Below are 13 crystals of space group Cm with their density, density of states near the Fermi level and volume per atom. The values come from PBE+D3(BJ) calculations run in VASP 6.6.1.

```json
[
  {"crystal": "Cd2SbPTe6", "density (g/cm³)": 6.449, "DOS within 0.2 eV of the Fermi level (states/eV per atom)": 0.4, "volume per atom (Å³)": 29.438},
  {"crystal": "Bi2Sb2As3Br3", "density (g/cm³)": 6.621, "DOS within 0.2 eV of the Fermi level (states/eV per atom)": 0.3, "volume per atom (Å³)": 28.239},
  {"crystal": "ZrHfTe2Se2", "density (g/cm³)": 7.134, "DOS within 0.2 eV of the Fermi level (states/eV per atom)": 0.2, "volume per atom (Å³)": 26.489},
  {"crystal": "VGaAs2I2", "density (g/cm³)": 5.679, "DOS within 0.2 eV of the Fermi level (states/eV per atom)": 0.4, "volume per atom (Å³)": 25.551},
  {"crystal": "ZrMoTe2Se2", "density (g/cm³)": 6.920, "DOS within 0.2 eV of the Fermi level (states/eV per atom)": 0.5, "volume per atom (Å³)": 24.010},
  {"crystal": "Zr2TiSe5S", "density (g/cm³)": 5.346, "DOS within 0.2 eV of the Fermi level (states/eV per atom)": 0.1, "volume per atom (Å³)": 22.685},
  {"crystal": "TiNbSnSe6", "density (g/cm³)": 6.017, "DOS within 0.2 eV of the Fermi level (states/eV per atom)": 0.3, "volume per atom (Å³)": 22.487},
  {"crystal": "Y2BBr2N", "density (g/cm³)": 4.661, "DOS within 0.2 eV of the Fermi level (states/eV per atom)": 0.3, "volume per atom (Å³)": 21.521},
  {"crystal": "Pt3Se5S", "density (g/cm³)": 9.605, "DOS within 0.2 eV of the Fermi level (states/eV per atom)": 0.2, "volume per atom (Å³)": 19.443},
  {"crystal": "TaWS4", "density (g/cm³)": 7.624, "DOS within 0.2 eV of the Fermi level (states/eV per atom)": 0.4, "volume per atom (Å³)": 17.898},
  {"crystal": "VMo2Se2S4", "density (g/cm³)": 5.556, "DOS within 0.2 eV of the Fermi level (states/eV per atom)": 0.4, "volume per atom (Å³)": 17.568},
  {"crystal": "ReMo2S6", "density (g/cm³)": 6.195, "DOS within 0.2 eV of the Fermi level (states/eV per atom)": 0.5, "volume per atom (Å³)": 16.991},
  {"crystal": "NbWBr2N2", "density (g/cm³)": 7.873, "DOS within 0.2 eV of the Fermi level (states/eV per atom)": 0.3, "volume per atom (Å³)": 16.331}
]
```

Pt3Se5S has the highest density in the table, 9.605 g/cm³. The lowest density belongs to Y2BBr2N, at 4.661 g/cm³. The volume per atom and the density show no clear relation in this table. Density is the mean atomic mass divided by the volume per atom. With the mass in u and the volume in Å³, multiplying by 1.6605 gives g/cm³. With 17.898 Å³ and 17.568 Å³, TaWS4 and VMo2Se2S4 have almost equal volumes per atom. Their densities, 7.624 g/cm³ and 5.556 g/cm³, are clearly apart.